Crystals that contain vanadium compared by volume per atom and Fermi velocity

We calculated the volume per atom and Fermi velocity of 8 crystals that contain vanadium with PBEsol, using VASP 6.6.1, and collected the results in the table below.

| crystal | volume per atom (Å³) | mean Fermi velocity (×10⁵ m/s) |
|---|---|---|
| HfVCd (I4mm) | 18.0 | 2.63 |
| Ti2V (P-6m2) | 15.3 | 2.15 |
| ScVNi2 (P4/mmm) | 13.6 | 2.34 |
| VRh (P4/mmm) | 13.2 | 4.46 |
| ScVMnCo (P4mm) | 13.0 | 2.35 |
| TaVFe2 (P4/mmm) | 12.5 | 2.69 |
| V2SiC (R-3m) | 11.3 | 2.87 |
| ZrVN2 (Imm2) | 10.4 | 2.02 |

The highest Fermi velocity in the table belongs to VRh (4.46 ×10⁵ m/s), and the lowest to ZrVN2 (2.02 ×10⁵ m/s). The Fermi velocity does not follow the volume per atom in any obvious way here. For VRh the volume per atom is 13.2 Å³ and for ScVMnCo it is 13.0 Å³, which is nearly the same. The Fermi velocities differ clearly, though, at 4.46 ×10⁵ m/s and 2.35 ×10⁵ m/s.